# Films with (11-20) faces and their calculated surface energy and mean nearest-neighbour distance

This table gathers calculated values of the surface energy and mean nearest-neighbour distance for 11 films with (11-20) faces. All of them come from SevenNet-l3i5 calculations run in SevenNet.

| crystal | crystal structure | film | surface energy (J/m²) | mean nearest-neighbour distance (Å) |
|---|---|---|---|---|
| GaInSbP(11-20) | R3m | 4.2 Å | 0.3 | 2.470 |
| Al3NiCu(11-20) | P3m1 | 4.1 Å | 1.4 | 2.449 |
| CrMo3N4(11-20) | P-6m2 | 7.0 Å | 2.0 | 2.047 |
| CoRh(11-20) | WC type | 6.5 Å | 2.1 | 2.404 |
| GaAlSb2(11-20) | R3m | 4.4 Å | 0.4 | 2.644 |
| CoNiAs2(11-20) | P-3m1 | 9.0 Å | 1.0 | 2.327 |
| CoRu(11-20) | R-3m | 9.0 Å | 2.6 | 2.483 |
| TaInSe2(11-20) | P-6m2 | 6.8 Å | 0.7 | 2.661 |
| Mg2Zn2SeS3(11-20) | P3m1 | 9.9 Å | 0.5 | 2.373 |
| TiNbAl2Ru4(11-20) | R-3m | 10.7 Å | 2.2 | 2.575 |
| Al2CO(11-20) | R3m | 9.7 Å | 1.3 | 1.883 |

- The highest surface energy in this set belongs to CoRu(11-20) (2.6 J/m²), and the lowest surface energy belongs to GaInSbP(11-20) (0.3 J/m²).
- The values for mean nearest-neighbour distance and surface energy appear unrelated in this table.
- Averaged over the 3 crystals that contain cobalt, the surface energy is 1.9 J/m². For the rest of the table the mean is 1.1 J/m².